The table below lists the minimum optical phonon frequency, lattice parameter a and maximum zone-centre phonon frequency without LO shift of 11 crystals of space group P-4m2 that contain tellurium, all calculated with PET-MAD-S 1.6 in UPET.

```
crystal	min. optical phonon at Γ (cm⁻¹)	a (Å)	max. phonon at Γ, no LO shift (cm⁻¹)
NaIn3Sb2Te2	26.7	4.59	193.43
HgZnTe2	36.2	4.45	171.88
ZnPbTe2	31.1	4.54	158.53
KIn3Sb2Te2	33.0	4.61	186.43
ZnSnTe2	30.3	4.50	159.90
HgCdTe2	19.1	4.66	142.28
Sc3AgAs2Te2	15.6	4.88	282.83
MgZnTe2	59.3	4.42	275.82
CdPbTe2	20.9	4.78	128.68
MgCdTe2	42.4	4.60	254.97
LiIn3Sb2Te2	37.9	4.58	316.62
```

Among the crystals in the table, Sc3AgAs2Te2 has the largest lattice parameter a, at 4.88 Å, and MgZnTe2 the smallest, at 4.42 Å. As a rule, though not without exceptions, the crystals whose minimum optical phonon frequency is higher are those whose lattice parameter a is smaller. The comparison of MgCdTe2 with ZnSnTe2 runs against this pattern. Although MgCdTe2 has a higher minimum optical phonon frequency (42.4 cm⁻¹ versus 30.3 cm⁻¹), its lattice parameter a of 4.60 Å is larger than that of ZnSnTe2 (4.50 Å). A clear trend appears in the series LiIn3Sb2Te2 4.58 Å, NaIn3Sb2Te2 4.59 Å, KIn3Sb2Te2 4.61 Å. Here a single element moves down its group, and the lattice parameter a becomes larger each time. Grouping the table shows a difference in lattice parameter a: a mean of 4.48 Å for the 4 crystals that contain zinc, and 4.67 Å for the rest.

A calculation of this kind does not reveal whether a crystal can be made. Some of the crystals considered here exist only on paper.